The 14 films with (110) faces that contain gold in the table below are compared by their surface energy, mean nearest-neighbour distance and density of states near the Fermi level, which were computed with Quantum ESPRESSO at the PBEsol level.

| crystal | crystal structure | film | surface energy (J/m²) | mean nearest-neighbour distance (Å) | DOS within 0.2 eV of the Fermi level (states/eV per atom) |
|---|---|---|---|---|---|
| Ti2CuAu(110) | P4mm | 6.8 Å | 1.899 | 2.595 | 1.04 |
| Ti2AuPt(110) | P4/mmm | 6.0 Å | 1.894 | 2.687 | 1.02 |
| Mn2CoAu(110) | P4/mmm | 8.4 Å | 1.867 | 2.494 | 0.61 |
| VZn2Au(110) | P4/mmm | 5.8 Å | 1.520 | 2.588 | 0.59 |
| AuW(110) | CsCl type | 4.5 Å | 1.485 | 2.686 | 1.56 |
| TiAu2(110) | I4/mmm | 12.1 Å | 1.433 | 2.752 | 0.75 |
| MnAu4(110) | I4/m | 4.6 Å | 1.340 | 2.685 | 0.33 |
| Ni2AuSn(110) | Heusler | 6.5 Å | 1.301 | 2.594 | 0.62 |
| YAuPb(110) | half-Heusler | 11.9 Å | 1.203 | 2.882 | 0.46 |
| Au(110) | bcc | 11.5 Å | 1.074 | 2.805 | 0.31 |
| MgAu(110) | CsCl type | 4.6 Å | 0.972 | 2.770 | 0.54 |
| LaAu(110) | CsCl type | 5.3 Å | 0.822 | 2.996 | 1.16 |
| Mg2CdAu(110) | Heusler | 4.7 Å | 0.767 | 2.819 | 0.39 |
| BaMnAu2(110) | P4/mmm | 9.7 Å | 0.474 | 2.862 | 0.67 |

Of all the crystals in the table, Ti2CuAu(110) has the highest surface energy at 1.899 J/m², while BaMnAu2(110) has the lowest surface energy at 0.474 J/m². In most cases, the crystals with a larger mean nearest-neighbour distance are the ones whose surface energy is lower, so the two properties tend to change in opposite directions. Not all crystals fit this pattern, as the case of Ti2AuPt(110) and Ni2AuSn(110) shows: the mean nearest-neighbour distance of Ti2AuPt(110) is larger (2.687 Å against 2.594 Å), while its surface energy is higher (1.894 J/m² against 1.301 J/m²). Ti2CuAu(110) and Ni2AuSn(110) have nearly the same mean nearest-neighbour distance (2.595 Å and 2.594 Å), but their surface energy differs clearly, being 1.899 J/m² for Ti2CuAu(110) and 1.301 J/m² for Ni2AuSn(110). Among the 3 crystals that contain titanium, the surface energy averages 1.742 J/m², whereas the other crystals average 1.166 J/m².